### The lattice parameter a, density of states near the Fermi level and formation energy of crystals of the CdI2 type that contain tellurium

We calculated the lattice parameter a, density of states near the Fermi level and formation energy of 13 crystals of the CdI2 type that contain tellurium with rev-vdW-DF2 in VASP, and the results are listed below. The mean atomic mass is fixed by the formula, so it is not a calculated result like the rest.

```
crystal,mean atomic mass (u),a (Å),DOS within 0.2 eV of the Fermi level (states/eV per atom),formation energy (eV/atom)
SnTe2,124.6,4.36,0.6,-0.137
IrTe2,149.1,3.96,0.6,-0.235
TiTe2,101.0,3.75,0.5,-0.720
ReTe2,147.1,3.77,0.7,0.319
FeTe2,103.7,3.71,1.2,-0.086
PtTe2,150.1,4.07,0.4,-0.376
RhTe2,119.4,3.93,0.6,-0.380
VTe2,102.0,3.62,0.7,-0.302
MoTe2,117.0,3.51,0.4,-0.084
NiTe2,104.6,3.86,0.6,-0.240
MnTe2,103.4,3.80,0.7,-0.189
CoTe2,104.7,3.76,0.5,-0.223
HfTe2,144.6,3.93,0.3,-0.819
```

Looking down the lattice parameter a column, the largest value belongs to SnTe2 (4.36 Å) and the smallest to MoTe2 (3.51 Å). A larger lattice parameter a mostly goes with a higher mean atomic mass here, although the trend is not strict. MnTe2 goes against this: its lattice parameter a is larger than that of MoTe2 (3.80 Å against 3.51 Å), yet its mean atomic mass is lower (103.4 u against 117.0 u). RhTe2 is a further exception. Its lattice parameter a is larger than that of ReTe2 (3.93 Å against 3.77 Å), yet its mean atomic mass is lower than that of ReTe2 (119.4 u against 147.1 u). The series CoTe2 3.76 Å, RhTe2 3.93 Å, IrTe2 3.96 Å changes only one element, each time to the next one down the group, and the lattice parameter a goes up every time.